Maximum shift of a host atom and outward shift of the neighbours of point defects in crystals that contain calcium

The table below lists maximum shift of a host atom and outward shift of the neighbours for 6 point defects in crystals that contain calcium. All values are calculated, using r2SCAN+D4 in the unnamed code.

| crystal | crystal structure | defect | max. shift of a host atom (Å) | mean outward shift of neighbours (Å) |
|---|---|---|---|---|
| Ca3Zn2Cu2P4 | P-3m1 | Zn-on-Ca antisite (next to 6 Cu and 6 P), cell of 33 atoms | 0.146 | -0.049 |
| CaTl | CsCl type | Tl vacancy, cell of 31 atoms | 0.042 | -0.042 |
| Ca2AsH | P4/mmm | H vacancy, cell of 31 atoms | 0.035 | 0.035 |
| Ca3InO | Pm-3m | In vacancy, cell of 34 atoms | 0.080 | 0.066 |
| Ba3CaCl4F4 | I4mm | Ba vacancy (site 1 of 2), cell of 23 atoms | 1.901 | 0.352 |
| Ca2In8Ag | P4/mmm | Ag vacancy, cell of 43 atoms | 0.164 | -0.164 |

The maximum shift of a host atom ranges from 0.035 Å for the H vacancy in Ca2AsH to 1.901 Å for the Ba vacancy in Ba3CaCl4F4. Sorting by outward shift of the neighbours doesn't put the maximum shifts of a host atom in any clear order.